# Crystals of space group C2: density and volume per atom

This table presents the density and volume per atom of 9 crystals of space group C2. The values were computed with PET-OMat-S using UPET. The column for mean atomic mass follows from the formula of each crystal and does not depend on the calculations. Calculations of this kind do not show whether all of these crystals can be made, and some of them exist only on paper.

| crystal | density (g/cm³) | mean atomic mass (u) | volume per atom (Å³) |
|---|---|---|---|
| TiTa3Si6Ge2 | 8.3 | 75.4 | 15.0 |
| In2TeS2 | 5.3 | 84.3 | 26.4 |
| SiGe3Sn6Pb2 | 5.8 | 114.4 | 32.8 |
| TiSi2O6 | 2.4 | 22.2 | 15.4 |
| ZrHf3Si6Ge2 | 7.7 | 78.4 | 16.8 |
| Ta3Nb2VAs3P3 | 9.2 | 91.4 | 16.5 |
| ZrSi2O6 | 2.7 | 27.0 | 16.4 |
| Al3Ga2As5 | 4.2 | 59.5 | 23.6 |
| HfSi2O6 | 3.8 | 36.7 | 16.2 |

A higher density is usually accompanied by a higher mean atomic mass in this table. An exception is TiTa3Si6Ge2 compared with In2TeS2. Its density is higher: 8.3 g/cm³ versus 5.3 g/cm³. Its mean atomic mass is lower: 75.4 u versus 84.3 u. In spite of heavier atoms, In2TeS2 falls below TiTa3Si6Ge2 in density, since the volume per atom of In2TeS2, 26.4 Å³, is greater than that of TiTa3Si6Ge2, 15.0 Å³. A mean density of 3.0 g/cm³ is found for the 3 entries that contain oxygen, against 6.8 g/cm³ for the rest of the table.